### Elastic constant C11, density and bulk modulus of crystals that contain carbon

Using SevenNet with SevenNet-0, elastic constant C11, density and bulk modulus were calculated for 10 crystals that contain carbon. The table gives the results.

```json
[
  {"crystal": "Si3PbC4 (R3m)", "C11 (GPa)": 381.2, "density (g/cm³)": 5.755, "bulk modulus (GPa)": 155.56},
  {"crystal": "FePbCO2 (P4/mmm)", "C11 (GPa)": 131.4, "density (g/cm³)": 8.591, "bulk modulus (GPa)": 92.13},
  {"crystal": "ZrSi3C4 (P3m1)", "C11 (GPa)": 332.2, "density (g/cm³)": 3.927, "bulk modulus (GPa)": 199.19},
  {"crystal": "Hf3VC4 (Pm-3m)", "C11 (GPa)": 552.0, "density (g/cm³)": 11.175, "bulk modulus (GPa)": 260.81},
  {"crystal": "In4C3 (R-3m)", "C11 (GPa)": 206.7, "density (g/cm³)": 7.052, "bulk modulus (GPa)": 133.75},
  {"crystal": "ZrC (rock salt)", "C11 (GPa)": 517.3, "density (g/cm³)": 6.510, "bulk modulus (GPa)": 242.67},
  {"crystal": "ScGaCuC2 (P-4m2)", "C11 (GPa)": 186.9, "density (g/cm³)": 5.022, "bulk modulus (GPa)": 146.57},
  {"crystal": "HfVWC2 (R3m)", "C11 (GPa)": 368.1, "density (g/cm³)": 11.863, "bulk modulus (GPa)": 267.47},
  {"crystal": "TiCrC2 (R-3m)", "C11 (GPa)": 368.3, "density (g/cm³)": 5.615, "bulk modulus (GPa)": 268.76},
  {"crystal": "NbSi7C8 (P3m1)", "C11 (GPa)": 360.7, "density (g/cm³)": 3.662, "bulk modulus (GPa)": 204.76}
]
```

Of all entries, HfVWC2 has the highest density (11.863 g/cm³) and NbSi7C8 the lowest (3.662 g/cm³). No clear relation between density and elastic constant C11 shows up in this table. Averaged over the 3 crystals that contain silicon, the density is 4.448 g/cm³, against 7.975 g/cm³ for the rest.